# Results for crystals that contain copper: densities of states near the Fermi level

For this report I calculated the densities of states near the Fermi level of 10 crystals that contain copper with revTPSS, using VASP 6.6.1, and the results are collected in the table. The crystal structures used here had already been relaxed with PBE. The column with the mean atomic mass only depends on the formula, so it is not a calculated result.

```
crystal,structure,DOS within 0.2 eV of the Fermi level (states/eV per atom),mean atomic mass (u)
CuPt,R-3m,0.43,129.31
Cu5Pt3,P2/m,0.54,112.87
CuAgGeSe3,Cm,0.16,80.16
Cu3SbSe4,R3m,0.59,78.54
CoCu2Ag,P2/m,0.70,73.47
SmCuBiO4,I4mm,0.69,69.55
Al4CuPt,P4/mmm,0.36,61.09
Co3Ni4Cu,P2/m,1.18,59.39
Al3Ni2Cu3,P-6m2,0.49,48.62
CoCuGe2O6,R3,0.48,36.37
```

Of all the crystals in the table, Co3Ni4Cu has the highest density of states near the Fermi level (1.18 states/eV per atom) and CuAgGeSe3 the lowest (0.16 states/eV per atom). As far as this table shows, the density of states near the Fermi level does not follow the mean atomic mass in any obvious way.